I used Quantum ESPRESSO with PBEsol to calculate the mean nearest-neighbour distance, band gap and formation energy of 16 crystals of space group Pm that contain oxygen, and the table lists the results. The mean atomic mass in the table is not a result of the calculations but follows from the chemical formula.

```
crystal      mean nearest-neighbour distance (Å)  band gap (eV)  mean atomic mass (u)  formation energy (eV/atom)
Cs3KPb2O6                                 2.3538            1.5                  79.0                      -1.283
K2TaNbO6                                  2.1075            1.9                  44.8                      -2.686
KLaHfTiO6                                 2.0927            2.3                  50.0                      -3.265
Mg2Cd3Hg3O8                               2.0701            0.1                  69.7                      -1.099
CaHfTiPbO6                                2.0116            2.8                  57.0                      -2.885
Mg3Zn2CdO6                                1.9854            1.1                  34.3                      -1.965
HfGeSn2O8                                 1.9853            1.7                  51.4                      -2.125
ZrHfNbGeO8                                1.9813            0.0                  46.9                      -2.767
TiRuWMoO8                                 1.9285            0.0                  46.4                      -2.060
AlGa3O6                                   1.9161            2.3                  33.2                      -2.114
Zr2SiGeO8                                 1.9016            2.3                  34.3                      -2.760
HfTi2GeO8                                 1.8421            3.2                  39.6                      -2.801
ZnHgSe2O8                                 1.7402            1.4                  46.0                      -0.745
Cs2PNO6                                   1.6983            3.1                  40.7                      -1.609
LaYH2O4                                   1.6434            3.9                  36.7                      -2.686
CsNaH2O2                                  1.5095            2.6                  31.7                      -1.293
```

Where one crystal has a higher mean atomic mass than another, its mean nearest-neighbour distance is in most cases larger too. ZnHgSe2O8 does not fit this tendency: its mean atomic mass is higher than that of Mg3Zn2CdO6 (46.0 u against 34.3 u), yet its mean nearest-neighbour distance is smaller (1.7402 Å against 1.9854 Å). At 2.3538 Å, the mean nearest-neighbour distance of Cs3KPb2O6 is the largest in the set. The smallest mean nearest-neighbour distance belongs to CsNaH2O2, with 1.5095 Å.

Whether each of these crystals can actually be made is not shown by such calculations. Some are known only on paper.